**Calculated defect formation energy, maximum shift of a host atom, gap between filled and empty levels and outward shift of the neighbours of oxygen vacancies**

Listed here are the defect formation energy, maximum shift of a host atom, gap between filled and empty levels and outward shift of the neighbours of 8 oxygen vacancies, as obtained from r2SCAN+D3(BJ)-ATM calculations run in the unnamed plane-wave code.

```
crystal	crystal structure	defect	defect formation energy (eV)	max. shift of a host atom (Å)	gap between filled and empty levels (eV)	mean outward shift of neighbours (Å)
BaO	NiAs type	O vacancy, cell of 35 atoms	0.64	0.083	0.431	0.08
ScAlIn2O6	P-6m2	O vacancy (next to 3 Al), cell of 39 atoms	6.63	0.046	0.810	0.05
La2LuScO6	Pm	O vacancy (site 1 of 6), cell of 29 atoms	6.69	0.081	1.174	0.04
Ba2CuO2F	R-3m	O vacancy, cell of 41 atoms	5.17	0.171	1.389	-0.11
Mg2ZnCdO4	Pmm2	O vacancy (site 1 of 4), cell of 31 atoms	5.17	0.314	2.029	-0.02
AlInO3	R3c	O vacancy, cell of 39 atoms	5.35	0.406	2.105	-0.03
Mg2ZnO3	P-3m1	O vacancy (next to 3 Mg and 3 Zn), cell of 23 atoms	5.88	0.140	2.451	-0.04
Al2O3	C2/m	O vacancy (site 2 of 3), cell of 29 atoms	1.34	0.142	4.173	-0.07
```

Of the crystals in the table, the O vacancy in Al2O3 has the largest gap between filled and empty levels (4.173 eV) and the O vacancy in BaO the smallest (0.431 eV). There is a tendency for the outward shift of the neighbours to be smaller when the gap between filled and empty levels is larger. The tendency does not hold for the O vacancy in AlInO3 and the O vacancy in Ba2CuO2F. With 2.105 eV against 1.389 eV, the O vacancy in AlInO3 has the larger gap between filled and empty levels, but with −0.03 Å against −0.11 Å, its outward shift of the neighbours is larger. The defect energies refer to neutral defects, with atoms exchanged with the pure elements.